The band gaps in the following table are calculated values. They were obtained with rSCAN in GPAW 26.7.0 for 13 crystals that contain strontium. Note the two steps: the structures were relaxed with PBE, and the properties were calculated afterwards with a different method. The column with the mean atomic mass was not calculated in the simulations but taken from the formula of each crystal.

| crystal | band gap (eV) | mean atomic mass (u) |
|---|---|---|
| Na5Sr2As3 (I4/mmm) | 0.65 | 51.50 |
| SrCaF4 (P4/mmm) | 7.36 | 33.95 |
| SrZn2Ga2 (P4/nmm) | 0.00 | 71.57 |
| K5Sr2As3 (I4/mmm) | 0.49 | 59.55 |
| SrF2 (fluorite) | 7.35 | 41.87 |
| Sr3PbF8 (Pm-3m) | 5.62 | 51.84 |
| SrSi2 (CdI2 type) | 0.00 | 47.93 |
| SrC2 (C2/c) | 2.63 | 37.21 |
| SrHfH6 (R-3m) | 0.00 | 34.02 |
| BaSrMg4Bi4 (P-3m1) | 0.98 | 115.81 |
| SrMg2Bi2 (P-3m1) | 1.01 | 110.84 |
| SrSi2 (I4_1/amd) | 0.00 | 47.93 |
| BaSrGa4 (Pmmm) | 0.00 | 83.97 |

On average, the band gap is 6.78 eV for the 3 crystals that contain fluorine. For the remaining crystals it is 0.58 eV. No clear connection between the band gap and the mean atomic mass can be seen in this table.